# Values of shear modulus and mean nearest-neighbour distance calculated for crystals of space group Cmm2

Below are the shear modulus and mean nearest-neighbour distance of 8 crystals of space group Cmm2, obtained from LDA calculations in VASP 6.6.1.

```
crystal      shear modulus (GPa)  mean nearest-neighbour distance (Å)
AlGa3P2N2                     68                                2.054
ZnAl2Se2S2                    31                                2.311
ZnGa2Se2S2                    33                                2.323
Sc2ZnSe2S2                     9                                2.378
ZnIn2Se2S2                    23                                2.393
Ga2In2SbP3                    35                                2.446
ZnCd3Te2Se2                   18                                2.558
TiTaW2                        78                                2.701
```

The mean nearest-neighbour distance and the shear modulus show no clear relation in this table.